## Maximum atomic spin moment and density of states near the Fermi level of crystals that contain silver

For 9 crystals that contain silver, the maximum atomic spin moment and density of states near the Fermi level given below were obtained from LAK calculations performed with VASP. The structures entering these calculations had been optimized with PBE. The mean atomic mass was obtained from the formula and not from the calculations.

```
crystal    structure  mean atomic mass (u)  max. spin moment of an atom (μB)  DOS within 0.2 eV of the Fermi level (states/eV per atom)
Ni3Ag          Fm-3m                  71.0                               0.8                                                        1.0
TmAg2B2C      I4/mmm                  69.7                               1.4                                                        0.9
Fe2Ni3Ag3       P4mm                  76.4                               3.3                                                        0.8
TiAlCoAg        P4mm                  60.4                               1.3                                                        0.6
Fe2Co3Ag3       P4mm                  76.5                               3.2                                                        0.6
MnAlNiAg        P4mm                  62.1                               3.7                                                        0.6
Al2Co2Ag      I4/mmm                  55.9                               1.6                                                        0.5
MnGaNiAg        P4mm                  72.8                               3.8                                                        0.5
MnInNiAg        P4mm                  84.1                               4.1                                                        0.5
```

Crystals with a larger maximum atomic spin moment tend to have a lower density of states near the Fermi level. Not all crystals follow this pattern. The maximum atomic spin moment is larger for MnAlNiAg (3.7 μB) than for Al2Co2Ag (1.6 μB), whereas the density of states near the Fermi level of MnAlNiAg (0.6 states/eV per atom) is higher than that of Al2Co2Ag (0.5 states/eV per atom). Another departure concerns Fe2Ni3Ag3, whose maximum atomic spin moment of 3.3 μB exceeds the 1.3 μB of TiAlCoAg, while its density of states near the Fermi level of 0.8 states/eV per atom is higher than the 0.6 states/eV per atom obtained for TiAlCoAg. Along the series MnAlNiAg 3.7 μB, MnGaNiAg 3.8 μB, MnInNiAg 4.1 μB, in which a single element is replaced by its heavier congener, the maximum atomic spin moment rises monotonically.